Table of maximum atomic spin moment, Fermi velocity, density of states near the Fermi level and degree of spin polarisation near the Fermi level for crystals of three elements

The table below collects the maximum atomic spin moment, Fermi velocity, density of states near the Fermi level and degree of spin polarisation near the Fermi level for 10 crystals of three elements. Every value comes from an r2SCAN calculation carried out in VASP 6.6.1. The crystal structures used here had already been relaxed with PBEsol before these calculations were run.

```
crystal	max. spin moment of an atom (μB)	mean Fermi velocity (×10⁵ m/s)	DOS within 0.2 eV of the Fermi level (states/eV per atom)	degree of spin polarisation (%)
MnFeCo (P3m1)	2.543	2.60	1.113	0.1
LaMnAg2 (P4/mmm)	4.146	4.69	0.594	13.5
Al2CoCu (P4mm)	1.030	4.80	0.387	16.0
HfCrC (P3m1)	1.915	3.00	0.550	23.8
VFeRu2 (Heusler)	3.301	4.29	0.372	28.2
GaFe2Co (Heusler)	2.608	4.45	0.638	54.4
MnRh2Ge (Heusler)	3.875	5.67	0.291	68.6
CoNi2Pd (F-43m)	2.142	3.55	0.817	70.5
MnCo2Ge (Heusler)	3.226	5.63	0.302	83.0
ErAgSn (half-Heusler)	2.796	0.50	2.573	94.7
```

The density of states near the Fermi level is highest for ErAgSn, with 2.573 states/eV per atom, and lowest for MnRh2Ge, with 0.291 states/eV per atom. Looking at the density of states near the Fermi level and the Fermi velocity side by side, one tends to fall as the other rises: a higher density of states near the Fermi level mostly comes with a lower Fermi velocity. Set against VFeRu2, LaMnAg2 breaks the pattern: with 0.594 states/eV per atom its density of states near the Fermi level is higher than the 0.372 states/eV per atom of VFeRu2, but with 4.69 ×10⁵ m/s its Fermi velocity is higher than the 4.29 ×10⁵ m/s of VFeRu2.